# Films that contain aluminium: electron affinity, minimum direct gap and mean nearest-neighbour distance

Here are electron affinity, minimum direct gap and mean nearest-neighbour distance for 14 films that contain aluminium. Every value was calculated with PBEsol, using VASP 6.6.1.

\begin{tabular}{lrrrrr}
\hline
crystal & crystal structure & film & electron affinity (eV) & minimum direct gap (eV) & mean nearest-neighbour distance (Å) \\
\hline
Al2Ga2GeO8(001) & C2/m & 15.2 Å & 5.31 & 1.46 & 1.83 \\
Al3GaP4(010) & Cm & 5.8 Å & 4.59 & 1.20 & 2.33 \\
AlGaIn4N6(010) & Cm & 10.2 Å & 4.55 & 0.72 & 1.98 \\
AlGa2P3(100) & Imm2 & 7.7 Å & 4.32 & 1.42 & 2.33 \\
Al2InP3(11-20) & P3m1 & 7.9 Å & 4.28 & 1.51 & 2.37 \\
Al3Ga2Sb5(100) & Imm2 & 8.7 Å & 4.14 & 0.62 & 2.65 \\
AlIn2Sb2As(11-20) & P3m1 & 11.1 Å & 4.14 & 0.72 & 2.63 \\
AlGaAsP(11-20) & P3m1 & 7.9 Å & 3.87 & 1.59 & 2.36 \\
Al5As2P3(11-20) & R3m & 3.9 Å & 3.83 & 2.16 & 2.33 \\
AlIn2As3(100) & Imm2 & 4.2 Å & 3.66 & 1.71 & 2.48 \\
Al2O3(10-11) & R-3c & 5.9 Å & 3.28 & 4.96 & 1.82 \\
Al5GaN6(10-10) & P31m & 9.4 Å & 3.07 & 2.82 & 1.85 \\
AlN(10-10) & P6\_3/mmc & 8.6 Å & 2.95 & 1.90 & 1.88 \\
AlBN2(11-20) & R3m & 5.7 Å & 2.71 & 2.81 & 1.55 \\
\hline
\end{tabular}

Al2Ga2GeO8(001) has the largest electron affinity here (5.31 eV), and AlBN2(11-20) the smallest (2.71 eV). Mostly, the crystals with a larger minimum direct gap show a smaller electron affinity. An exception shows up with Al2Ga2GeO8(001), whose minimum direct gap of 1.46 eV is larger than that of Al3Ga2Sb5(100) (0.62 eV). Its electron affinity, 5.31 eV, is nonetheless larger than the 4.14 eV of Al3Ga2Sb5(100).